The values in the table are not measured but calculated: minimum direct gaps for 13 crystals that contain silicon, obtained with HSE06 in Quantum ESPRESSO. A relaxation with PBEsol preceded these calculations and provided the crystal structures. The mean atomic mass in the table is simply derived from the formula of each crystal.

```
crystal       structure  mean atomic mass (u)  minimum direct gap (eV)
CdAg2SiS4         I-42m                 60.56                    2.143
TiNiSi     half-Heusler                 44.88                    1.809
SiO2             P6_322                 20.03                    7.227
TiSiC2           P6_3mc                 24.99                    1.886
SiO2           P4_12_12                 20.03                    7.337
Sr2Si              Pnma                 67.78                    0.753
ZnAg2SiS4           I-4                 54.68                    2.891
TiSiO4              I-4                 23.32                    6.121
SiC              P6_3mc                 20.05                    4.191
KAlSi      half-Heusler                 31.39                    0.703
SiO2             P6_222                 20.03                    7.573
MgSiO3              R-3                 20.08                    8.139
TiSiO4            F-43m                 23.32                    6.153
```

Here the mean atomic mass and the minimum direct gap tend to move in opposite directions. Not every pair follows this. Although CdAg2SiS4 has a higher mean atomic mass than KAlSi (60.56 u against 31.39 u), its minimum direct gap is larger (2.143 eV against 0.703 eV). Another exception is found when we compare MgSiO3 with SiO2 (P6_322). The mean atomic mass of MgSiO3 is higher, 20.08 u against 20.03 u, but its minimum direct gap is larger: 8.139 eV for MgSiO3 and 7.227 eV for SiO2 (P6_322). The minimum direct gap ranges from 0.703 eV for KAlSi up to 8.139 eV for MgSiO3. With mean atomic masses of 20.03 u and 20.05 u, SiO2 (P6_322) and SiC are close in mean atomic mass, but their minimum direct gaps (7.227 eV and 4.191 eV) are not.